Here are band gap, ionisation energy and electron affinity for 9 films that contain chlorine. All values come from SCAN calculations run in VASP. Before these calculations, all structures had been relaxed with r2SCAN.

```
crystal        crystal structure                     film  band gap (eV)  ionisation energy (eV)  electron affinity (eV)
Ba2PCl(11-20)               R-3m                    9.2 Å            1.5                   3.026                     1.5
YH2Cl(11-20)              P6/mmm                   15.2 Å            1.4                   4.798                     3.4
NaAgCl2(001)                   –  11 Å, Na at the surface            2.3                   5.006                     2.7
CuAgCl2(001)                   –  11 Å, Cu at the surface            0.8                   5.383                     4.6
LiAgCl2(001)                   –  11 Å, Li at the surface            2.5                   5.680                     3.2
CsCl(110)              CsCl type                   14.1 Å            5.1                   5.690                     0.5
AgCl(001)                      –  11 Å, Ag at the surface            1.5                   5.808                     4.3
SrCl2(110)              fluorite                   22.0 Å            5.3                   6.471                     1.1
CaCl2(111)              fluorite                   15.3 Å            5.6                   7.695                     2.1
```

Of all crystals in the table, CaCl2(111) has the largest band gap (5.6 eV) and CuAgCl2(001) the smallest band gap (0.8 eV). Electron affinity and band gap tend to move in opposite directions here: where the electron affinity is larger, the band gap is mostly smaller.

Compare LiAgCl2(001) with Ba2PCl(11-20): electron affinity is 3.2 eV and 1.5 eV, band gap is 2.5 eV and 1.5 eV. So LiAgCl2(001) has the larger electron affinity but the larger band gap. Same story for CaCl2(111) versus CsCl(110). The electron affinity of CaCl2(111) is larger, 2.1 eV compared with 0.5 eV, but its band gap is larger, at 5.6 eV against 5.1 eV for CsCl(110). Mean band gap: 1.8 eV for the 4 crystals that contain silver, 3.8 eV for all others.